The table lists the volume per atom, effective hole mass and effective electron mass of 14 crystals that contain cadmium. All values were calculated with PBE+D4 in CP2K.

```
crystal	volume per atom (Å³)	hole mass (mₑ)	electron mass (mₑ)
Zn3CdHgTe5 (Cm)	31.00	0.1	0.05
CdSe (zinc blende)	28.88	0.1	0.05
Cd10Te8SeS (Pm)	33.28	0.1	0.06
ZnCd3Te2Se2 (Pm)	30.23	0.2	0.06
CdSe (wurtzite)	28.92	0.2	0.06
CdTe (wurtzite)	34.90	0.2	0.06
ZnCdTeSe (Pmm2)	28.72	0.2	0.07
Zn2Cd4Te4SeS (C2)	29.92	0.2	0.07
ZnCd3Te2SeS (Cm)	29.18	0.2	0.07
Cd5Se2S3 (R3m)	26.73	0.3	0.09
ZnCd5Se3S3 (P3m1)	26.20	0.3	0.09
MgZn3CdTe5 (R3m)	30.60	0.3	0.09
CdS (wurtzite)	25.23	0.3	0.13
Mg3CdSe2S2 (Cm)	24.86	0.6	0.21
```

The volume per atom ranges from 24.86 Å³ for Mg3CdSe2S2 to 34.90 Å³ for CdTe. Where the effective electron mass is larger, the volume per atom is usually smaller. MgZn3CdTe5 and CdSe (zinc blende) go against this tendency. The effective electron mass of MgZn3CdTe5 is larger, at 0.09 mₑ against 0.05 mₑ. Yet its volume per atom is larger, at 30.60 Å³ against 28.88 Å³. Going down the group in CdS 25.23 Å³, CdSe (wurtzite) 28.92 Å³, CdTe 34.90 Å³, the volume per atom increases step by step.